This table covers 11 crystals that contain chromium. The formation energy and net spin moment per atom shown for each were calculated with PBE, with VASP as the code.

```
crystal      structure  formation energy (eV/atom)  net moment per atom (μB)
CrMoS6           Fm-3m                        0.12                     0.157
Zr2Cr6Fe11        R-3m                        0.04                     0.859
Cr4Pt2B          Fd-3m                        0.03                     0.314
Nb5Cr4Ni4Ge     I4/mcm                        0.01                     0.000
LuCr2Fe10         Immm                       -0.01                     1.308
YCr9Si4         I4/mcm                       -0.21                     0.000
KCr2As2         I4/mmm                       -0.25                     1.043
TiCrSe2          P-3m1                       -0.69                     0.959
NaNbCrS4          P2/m                       -0.97                     0.356
Cr2MoO9           Cmmm                       -1.46                     0.025
SrCrO2          P4/mmm                       -2.18                     0.000
```

The formation energy and the net spin moment per atom appear unrelated in this table, at least in any clear way. Looking at the formation energy, CrMoS6 comes out on top with 0.12 eV/atom, and SrCrO2 comes last with -2.18 eV/atom.